Listed below are 14 crystals that contain germanium with their band gaps. The values were calculated in CP2K 2026.2 at the PBE+D3 level. Before these calculations, all structures had been relaxed with PBE. No calculation was needed for the mean atomic mass, which followed from the formula.

```
crystal    structure  band gap (eV)  mean atomic mass (u)
BaSrAl7Ge       P4mm            0.0                 48.65
CuGeO2        Cmc2_1            0.0                 42.04
Si2GeC        Pmc2_1            0.0                 35.20
Sr6SiGeO2       Imm2            0.2                 65.84
Sr6SiGeO2       Pmma            0.2                 65.84
GeSnO4        I4_1md            0.6                 42.56
Si6GeSnC8         Cm            0.9                 28.50
GeSnO4        I4_1/a            0.9                 42.56
NaGe3P3       Pmc2_1            1.1                 47.69
ZnGeO3           R32            1.3                 37.20
Ge2SiN4        I-42d            2.4                 32.77
Si5GeN8           Pm            3.9                 23.22
SiGeO4          P2_1            3.9                 27.45
Si3GeO8           P3            4.6                 23.74
```

Splitting the table into the 3 crystals that contain strontium and the rest gave mean band gaps of 0.1 eV and 1.8 eV. In most cases, a higher mean atomic mass went with a smaller band gap. The tendency did not hold for NaGe3P3 and Si2GeC. NaGe3P3 had a mean atomic mass of 47.69 u and a band gap of 1.1 eV, while Si2GeC had 35.20 u and 0.0 eV, so the higher mean atomic mass came with the larger band gap. The values for Sr6SiGeO2 (Imm2) and CuGeO2 did not follow the tendency either. The mean atomic mass was 65.84 u for Sr6SiGeO2 (Imm2) and 42.04 u for CuGeO2, so it was higher for Sr6SiGeO2 (Imm2), and yet the band gap of Sr6SiGeO2 (Imm2), at 0.2 eV, was larger than the 0.0 eV of CuGeO2.